For 18 crystals of space group Pmmm we calculated the lattice parameter b, Fermi velocity and lattice parameter a with PBEsol, using SIESTA 5.4.2, and collected the results in the table below.

```
crystal   b (Å)  mean Fermi velocity (×10⁵ m/s)   a (Å)
NiCu3      3.50                            4.82  2.4966
CuPd3      3.81                            2.40  2.7032
TiAl2W     4.12                            4.18  2.7249
TiAl2Mo    4.12                            3.96  2.7271
AlCu3      3.33                           10.34  2.7313
CuPt3      3.85                            2.72  2.7333
MnFe2Co    3.97                            2.60  2.7715
TiVC2      3.05                            4.21  2.8471
TiTaRe2    4.35                            6.16  3.1243
TaNbW2     4.53                            6.48  3.2051
TiVSi2     3.77                            3.67  3.4090
TiVGe2     3.76                            3.73  3.5078
CoNiPdPt   3.76                            2.61  3.5909
HfPtSi2    4.01                            5.74  3.6284
NbCoRuMo   3.88                            4.44  3.6882
FeCoPdPt   3.76                            3.41  3.6925
CoPdPtRu   3.75                            2.99  3.7470
NiPdPtRu   3.76                            2.85  3.7609
```

The highest Fermi velocity here is that of AlCu3, 10.34 ×10⁵ m/s, and the lowest is that of CuPd3, 2.40 ×10⁵ m/s. Within this set, there is no clear link between lattice parameter b and Fermi velocity. Moving one element down a group of the periodic table gives TiVC2 4.21 ×10⁵ m/s, TiVSi2 3.67 ×10⁵ m/s, TiVGe2 3.73 ×10⁵ m/s. Here the Fermi velocity shows no steady trend. Some of the crystals listed exist only on paper. Calculations like these do not show which of them can be made.